Each of the 14 crystals of space group F-43m that contain oxygen below appears with its maximum zone-centre phonon frequency without LO shift, bulk modulus, lattice parameter a and longitudinal speed of sound, computed with MACE-MPA-0 in MACE.

| crystal | max. phonon at Γ, no LO shift (cm⁻¹) | bulk modulus (GPa) | a (Å) | longitudinal speed of sound (km/s) |
|---|---|---|---|---|
| SiCO4 | 1298.60 | 183.68 | 6.863 | 11.399 |
| MgZnAl4O8 | 726.57 | 191.93 | 8.169 | 9.033 |
| Mg4TiSiO8 | 783.43 | 160.73 | 8.329 | 9.012 |
| Mg4SiGeO8 | 745.44 | 157.81 | 8.282 | 8.761 |
| KSrNbPO6 | 656.04 | 170.53 | 7.700 | 7.604 |
| Mg4ZrSnO8 | 716.11 | 135.66 | 8.701 | 7.009 |
| Mg4TeO7 | 664.28 | 105.29 | 8.688 | 6.812 |
| BaSrZrGeO6 | 719.37 | 153.34 | 8.104 | 6.767 |
| MgAl4PbO8 | 781.03 | 159.48 | 8.513 | 6.677 |
| BaSrHfGeO6 | 728.13 | 159.41 | 8.056 | 6.329 |
| HfGeO4 | 913.58 | 92.97 | 8.497 | 5.823 |
| SiGe6O8 | 806.39 | 49.41 | 9.861 | 4.365 |
| SiSn6O8 | 763.25 | 25.16 | 10.449 | 2.808 |
| SiPb6O8 | 790.19 | 32.48 | 10.809 | 2.737 |

For longitudinal speed of sound, the extremes are SiCO4 with 11.399 km/s and SiPb6O8 with 2.737 km/s. There is a tendency for the bulk modulus to be higher where the longitudinal speed of sound is higher.

This does not hold for Mg4ZrSnO8 and MgAl4PbO8. The longitudinal speed of sound of Mg4ZrSnO8 is higher (7.009 km/s against 6.677 km/s), while its bulk modulus is lower (135.66 GPa against 159.48 GPa). In the data for Mg4TeO7 and BaSrHfGeO6, too, the tendency does not hold. The longitudinal speed of sound is higher for Mg4TeO7 (6.812 km/s) than for BaSrHfGeO6 (6.329 km/s), yet the bulk modulus of Mg4TeO7 is lower, with 105.29 GPa against 159.41 GPa. Down one group of the periodic table, with all else unchanged, the longitudinal speed of sound decreases at every step: SiGe6O8 4.365 km/s, SiSn6O8 2.808 km/s, SiPb6O8 2.737 km/s.